**Maximum atomic spin moment and maximum gap near the Fermi level across a set of point defects in crystals that contain oxygen**

Here are 6 point defects in crystals that contain oxygen with their maximum atomic spin moment and maximum gap near the Fermi level. Every value comes from a GAM calculation in VASP. We used structures already relaxed with HSE06 and did not relax them again.

| crystal | crystal structure | defect | max. spin moment of an atom (μB) | max. gap near the Fermi level (eV) |
|---|---|---|---|---|
| ZrSiO4 | I4_1/a | Sb-doped, cell of 48 atoms | 0.3 | 2.33 |
| Ca2PtO4 | Pbam | N-doped, cell of 28 atoms | 0.5 | 0.59 |
| BaTiO3 | R3m | Si-doped, cell of 35 atoms | 0.5 | 1.08 |
| SrAl4O7 | C2/c | Pb-doped, cell of 48 atoms | 0.2 | 2.34 |
| NbAlO4 | C2/m | P-doped, cell of 48 atoms | 0.4 | 0.97 |
| Al2O3 | C2/m | As-doped, cell of 60 atoms | 0.3 | 2.55 |

As the maximum gap near the Fermi level goes up, the maximum atomic spin moment mostly goes down. Si-doped BaTiO3 breaks this: its maximum gap near the Fermi level is larger than that of P-doped NbAlO4, 1.08 eV against 0.97 eV, yet its maximum atomic spin moment is larger, 0.5 μB against 0.4 μB. Looking at maximum gap near the Fermi level, the range runs from 0.59 eV for N-doped Ca2PtO4 up to 2.55 eV for As-doped Al2O3.